Calculated band gaps of crystals of space group Cm

Here we have calculated the band gaps for 13 crystals of space group Cm, using r2SCAN as the method and GPAW as the program, and collected the results in a table. The structures used here were not relaxed with the same method but had been relaxed beforehand with PBE. The mean atomic mass is listed only for comparison, since it can be found from the formula without any calculation.

| crystal | band gap (eV) | mean atomic mass (u) |
|---|---|---|
| Hg6Te5S | 0.0 | 156.1 |
| SiSn | 0.0 | 73.4 |
| Sc3AlO6 | 4.2 | 25.8 |
| AlGaInP3 | 1.9 | 50.7 |
| Ga5SbAs4 | 0.3 | 77.0 |
| Ta3NbAs6P2 | 0.0 | 95.6 |
| Ga3InBiSb2P | 0.0 | 100.9 |
| Al8Sb3As5 | 1.1 | 59.7 |
| Al2Ga3Sb4P | 0.5 | 78.1 |
| Al4Ga3As6P | 1.7 | 57.0 |
| Ag2P2Te3S3 | 0.8 | 75.7 |
| OsWP4 | 0.0 | 83.0 |
| Si5GeSnC3 | 0.0 | 36.8 |

It can also help to split the table into groups. The 5 crystals that contain aluminium have a mean band gap of 1.9 eV, while the rest have a mean of 0.1 eV. As a rule of thumb for this table, a larger band gap mostly comes with a lower mean atomic mass, even if not every pair of crystals follows it. We should not expect the rule to hold for every pair. For Ag2P2Te3S3 and Si5GeSnC3, the band gap values are 0.8 eV and 0.0 eV, so Ag2P2Te3S3 has the larger one, but the mean atomic mass values are 75.7 u and 36.8 u, and the mean atomic mass of Ag2P2Te3S3 is higher.